Using VASP 6.6.1 with r2SCAN0, we calculated the gap between filled and empty levels and maximum atomic spin moment of 6 point defects in crystals that contain lithium. The results are tabulated here. Crystal structures were relaxed beforehand with PBEsol.

| crystal | crystal structure | defect | gap between filled and empty levels (eV) | max. spin moment of an atom (μB) |
|---|---|---|---|---|
| Cs2LiInCl4 | P4mm | S-doped, cell of 32 atoms | 2.775 | 0.52 |
| LiAlS2 | P3m1 | Sn-doped, cell of 36 atoms | 1.700 | 0.24 |
| Li2BrCl | P3m1 | Li vacancy (next to 1 Br and 3 Cl), cell of 35 atoms | 1.131 | 0.23 |
| LiAlO2 | P3m1 | Pb-doped, cell of 36 atoms | 0.000 | 0.22 |
| LiO | P-62m | Li interstitial, cell of 37 atoms | 0.000 | 0.19 |
| Li2NbBiO6 | R-3 | Hf-doped, cell of 40 atoms | 0.000 | 0.08 |

With 0.52 μB, the maximum atomic spin moment of S-doped Cs2LiInCl4 is the largest in the set. At the other end, Hf-doped Li2NbBiO6 has 0.08 μB. Where the maximum atomic spin moment is larger, the gap between filled and empty levels is usually larger too. Among the 3 crystals that contain oxygen, the mean maximum atomic spin moment is 0.16 μB. For all others it is 0.33 μB.